# Calculated minimum direct gap, refractive index and maximum zone-centre phonon frequency without LO shift of crystals of space group P4/mmm

For 9 crystals of space group P4/mmm, the minimum direct gap, refractive index and maximum zone-centre phonon frequency without LO shift come from calculations with r2SCAN in the unnamed code. The table collects them.

| crystal | minimum direct gap (eV) | long-wavelength refractive index | max. phonon at Γ, no LO shift (cm⁻¹) |
|---|---|---|---|
| ScAl2InN4 | 1.5 | 2.610 | 773.84 |
| ZrHfO4 | 3.9 | 2.262 | 700.05 |
| BaYSe2F | 2.2 | 2.242 | 423.30 |
| HfSnO4 | 1.5 | 2.233 | 681.97 |
| Tl2ICl | 2.1 | 2.172 | 70.34 |
| Ba2ScTaO6 | 1.7 | 2.156 | 753.93 |
| K2ICl | 4.9 | 1.572 | 153.99 |
| K2HF | 4.5 | 1.498 | 671.85 |
| RbKCl2 | 5.6 | 1.497 | 147.77 |

As a tendency, the refractive index is lower in crystals whose minimum direct gap is larger. ZrHfO4 and Ba2ScTaO6 break the tendency. With 3.9 eV, ZrHfO4 has a larger minimum direct gap than Ba2ScTaO6, which has 1.7 eV. Yet the refractive index of ZrHfO4, 2.262, is higher than that of Ba2ScTaO6, 2.156.